### Outward shift of the neighbours, defect formation energy and maximum shift of a host atom of germanium vacancies in crystals that contain lead

Here we collect 6 germanium vacancies in crystals that contain lead. For each, the outward shift of the neighbours, defect formation energy and maximum shift of a host atom were calculated with SevenNet-l3i5, using SevenNet.

```
crystal     crystal structure                                                defect  mean outward shift of neighbours (Å)  defect formation energy (eV)  max. shift of a host atom (Å)
Ge7Pb                    P3m1            Ge vacancy (site 4 of 7), cell of 31 atoms                                 -0.61                           0.0                           2.15
Ge3Pb                   P-4m2           Ge vacancy (next to 4 Ge), cell of 31 atoms                                 -0.71                           0.7                           0.77
SiGe2Pb                Pmn2_1  Ge vacancy (next to 1 Pb and 3 Si), cell of 31 atoms                                 -0.41                           0.9                           2.01
Si4Ge6SnPb                 Pm            Ge vacancy (site 6 of 6), cell of 23 atoms                                 -0.30                           1.7                           0.39
SrGe2PbO6              P4/mmm                          Ge vacancy, cell of 29 atoms                                  0.27                           4.5                           0.85
Ge3PbO8                  Immm            Ge vacancy (site 1 of 2), cell of 23 atoms                                  0.13                           9.8                           0.14
```

Crystals with a larger maximum shift of a host atom mostly have a lower defect formation energy, although this is a tendency rather than a strict rule. Not every pair follows this. Although the Ge vacancy in SiGe2Pb has a larger maximum shift of a host atom than the Ge vacancy in Ge3Pb (2.01 Å against 0.77 Å), its defect formation energy is higher (0.9 eV against 0.7 eV). The largest maximum shift of a host atom in the table belongs to the Ge vacancy in Ge7Pb (2.15 Å). The smallest maximum shift of a host atom belongs to the Ge vacancy in Ge3PbO8 (0.14 Å).

The defects are neutral, and their energies refer to atoms exchanged with the pure elements.